# Crystals that contain boron and their calculated degree of spin polarisation near the Fermi level and density of states near the Fermi level

This table holds calculated values of the degree of spin polarisation near the Fermi level and density of states near the Fermi level for 10 crystals that contain boron, obtained with PBEsol in VASP. The calculations start from crystal structures relaxed with PBE.

<table>
<tr><th>crystal</th><th>degree of spin polarisation (%)</th><th>DOS within 0.2 eV of the Fermi level (states/eV per atom)</th></tr>
<tr><td>FeCo2NiB2 (Cm)</td><td>48.8</td><td>1.09</td></tr>
<tr><td>FeB (Pnma)</td><td>72.8</td><td>0.81</td></tr>
<tr><td>FeCoB2 (Amm2)</td><td>33.0</td><td>0.65</td></tr>
<tr><td>FePdB2 (I-4m2)</td><td>67.6</td><td>0.64</td></tr>
<tr><td>FeNiB2 (I-4m2)</td><td>44.7</td><td>0.62</td></tr>
<tr><td>FeCoB2 (Pmn2_1)</td><td>66.6</td><td>0.62</td></tr>
<tr><td>FeCoB2 (I-4m2)</td><td>47.2</td><td>0.54</td></tr>
<tr><td>Mn2Pt3Ir3B2 (P4mm)</td><td>30.5</td><td>0.50</td></tr>
<tr><td>FeNiB2 (Amm2)</td><td>6.2</td><td>0.42</td></tr>
<tr><td>FePdB2 (Amm2)</td><td>16.6</td><td>0.41</td></tr>
</table>

On the whole, the density of states near the Fermi level rises with the degree of spin polarisation near the Fermi level, with some exceptions. Compared with FeCoB2 (Amm2), FeCoB2 (Pmn2_1) has a higher degree of spin polarisation near the Fermi level, 66.6 % against 33.0 %, but a density of states near the Fermi level that is lower, 0.62 states/eV per atom against 0.65 states/eV per atom.

FePdB2 (I-4m2) and FeCo2NiB2 form a further exception: FePdB2 (I-4m2) has the higher degree of spin polarisation near the Fermi level (67.6 % against 48.8 %), yet its density of states near the Fermi level of 0.64 states/eV per atom is lower than the 1.09 states/eV per atom of FeCo2NiB2. FeCo2NiB2 has the highest density of states near the Fermi level in the table, 1.09 states/eV per atom, and FePdB2 (Amm2) has the lowest, 0.41 states/eV per atom.